# Exercise: minimum direct gap and volume per atom for crystals of three elements

The table holds calculated minimum direct gap and volume per atom for 8 crystals of three elements. The method was r2SCAN, and the program was the unnamed code. Note the mean atomic mass column. It is taken from the formula, not from the calculations.

| crystal | structure | minimum direct gap (eV) | volume per atom (Å³) | mean atomic mass (u) |
|---|---|---|---|---|
| TlCdI3 | Cmcm | 2.60 | 37.488 | 139.5 |
| ZnCdTe2 | Cm | 1.37 | 31.741 | 108.2 |
| LaTaO4 | I-4m2 | 3.51 | 16.198 | 64.0 |
| LaPO4 | I4_1/amd | 5.49 | 13.791 | 39.0 |
| SrHfO3 | R-3c | 4.72 | 13.700 | 62.8 |
| CaPbH4 | Pmn2_1 | 1.76 | 13.023 | 41.9 |
| LaNbO4 | P-4m2 | 2.42 | 12.608 | 49.3 |
| HfSn3O8 | Cmmm | 2.66 | 12.231 | 55.2 |

The mean atomic mass and the volume per atom mostly rise together. A crystal with a higher mean atomic mass usually has a larger volume per atom. Compare HfSn3O8 and LaPO4. The mean atomic mass is higher for HfSn3O8, 55.2 u against 39.0 u. Still, the volume per atom of HfSn3O8 is smaller, 12.231 Å³ against 13.791 Å³. TlCdI3 has the largest volume per atom in the table, 37.488 Å³. The smallest volume per atom belongs to HfSn3O8, with 12.231 Å³. On average, the volume per atom is 13.706 Å³ for the crystals that contain oxygen, of which there are 5. It is 27.417 Å³ for the rest.